Log entry, crystals that contain fluorine: minimum direct gaps

Below are calculated minimum direct gaps for 12 crystals that contain fluorine. The method throughout is WC, and the code is GPAW 26.7.0. Before these calculations, all structures had been relaxed with r2SCAN. The mean atomic mass column is taken from the formula, not from any of the runs.

```
crystal     structure  mean atomic mass (u)  minimum direct gap (eV)
NaLiMg2F6        Amm2                 19.25                      7.1
SrF2         fluorite                 41.87                      7.0
Na3AlF6         Fm-3m                 20.99                      6.2
Na3ScF6         Fm-3m                 22.79                      5.9
Na3GaF6         Fm-3m                 25.27                      5.6
Ca3PbF8         Pm-3m                 39.95                      5.6
GaH3NF3          Aem2                 17.97                      5.6
MgBrF        P6_3/mmc                 41.07                      3.9
Na3ScBr4F2     I4/mmm                 47.15                      3.6
Na3ScI4F2      I4/mmm                 65.95                      2.7
K2SnPbF6       P4/mmm                 51.81                      2.0
CuBiF4           R-3m                 58.09                      0.8
```

There is a rough trend in the table: a higher mean atomic mass mostly comes with a smaller minimum direct gap. For SrF2 and GaH3NF3 the rule breaks down. The mean atomic mass is 41.87 u for SrF2 and 17.97 u for GaH3NF3, while the minimum direct gap is 7.0 eV for SrF2 and 5.6 eV for GaH3NF3, so the minimum direct gap of SrF2 is larger. SrF2 and MgBrF have nearly the same mean atomic mass, 41.87 u and 41.07 u, but clearly different values of the minimum direct gap, 7.0 eV and 3.9 eV. No crystal in the table has a minimum direct gap above that of NaLiMg2F6 (7.1 eV) or below that of CuBiF4 (0.8 eV).